The table lists the band gaps of 8 crystals of space group R-3m, calculated with PBE in the unnamed plane-wave code. The formula alone fixes the mean atomic mass, so it is not a result of the calculations.

| crystal | mean atomic mass (u) | band gap (eV) |
|---|---|---|
| Hg2BiBr | 172.52 | 0.00 |
| Ge3SnC4 | 48.08 | 0.18 |
| InBi | 161.90 | 0.00 |
| Ta4Nb3C7 | 77.61 | 0.00 |
| MnS | 43.50 | 0.72 |
| GaP | 50.35 | 0.81 |
| CaAg4Sb2 | 102.15 | 0.00 |
| Si5GeN8 | 23.22 | 2.39 |

Crystals with a larger band gap mostly have a lower mean atomic mass. GaP breaks this tendency: its band gap is larger than that of Ge3SnC4 (0.81 eV against 0.18 eV), yet its mean atomic mass is higher (50.35 u against 48.08 u).